Screening results: mean nearest-neighbour distance and Fermi velocity for crystals that contain bismuth

The table below lists the mean nearest-neighbour distance and Fermi velocity of 15 crystals that contain bismuth, all calculated with PBE in VASP.

| crystal | structure | mean nearest-neighbour distance (Å) | mean Fermi velocity (×10⁵ m/s) |
|---|---|---|---|
| SrBi | Cmcm | 3.458 | 4.016 |
| BiSb | NiAs type | 3.219 | 6.360 |
| ErBi | rock salt | 3.195 | 0.812 |
| YBi | rock salt | 3.165 | 6.940 |
| Hg2BiBr | R-3m | 3.111 | 5.720 |
| LiCeBi | half-Heusler | 2.957 | 1.011 |
| Zn2BiBr | R-3m | 2.913 | 7.673 |
| BaHfBiP | R3m | 2.900 | 4.950 |
| LuYBiP | R3m | 2.888 | 5.775 |
| HgGeBiSb | R3m | 2.803 | 4.301 |
| Zn2Bi | P6/mmm | 2.764 | 11.327 |
| AlInBiP | P3m1 | 2.616 | 3.423 |
| CoRhBiAs | P3m1 | 2.534 | 4.418 |
| ZrPbBiN | P3m1 | 2.510 | 8.273 |
| GaBBi2 | P3m1 | 2.509 | 4.173 |

Across this set, knowing the mean nearest-neighbour distance of a crystal says little about its Fermi velocity. Zn2Bi stands out with the highest Fermi velocity in the table (11.327 ×10⁵ m/s), and ErBi has the lowest Fermi velocity (0.812 ×10⁵ m/s). The mean nearest-neighbour distance hardly separates ErBi from YBi (3.195 Å against 3.165 Å), while the Fermi velocity does, at 0.812 ×10⁵ m/s and 6.940 ×10⁵ m/s.